For 8 crystals of space group Pm, formation energy and mean nearest-neighbour distance were calculated with PBEsol, using Quantum ESPRESSO 7.5.

| crystal | formation energy (eV/atom) | mean nearest-neighbour distance (Å) |
|---|---|---|
| MgCdO2 | -1.7927 | 2.02 |
| CoPt3Si4 | -0.7276 | 2.35 |
| TaNbW2Si6Ge2 | -0.4131 | 2.63 |
| Mo4SiGe7 | -0.2880 | 2.56 |
| AlGa3BiAs3 | -0.1861 | 2.49 |
| AlAuRu3B7 | -0.0532 | 1.99 |
| MnFe3NiPt | 0.0345 | 2.41 |
| GaIn3SbN3 | 0.1477 | 2.15 |

Sorting by the formation energy leaves the mean nearest-neighbour distance without a clear pattern. The largest mean nearest-neighbour distance belongs to TaNbW2Si6Ge2 (2.63 Å), the smallest to AlAuRu3B7 (1.99 Å).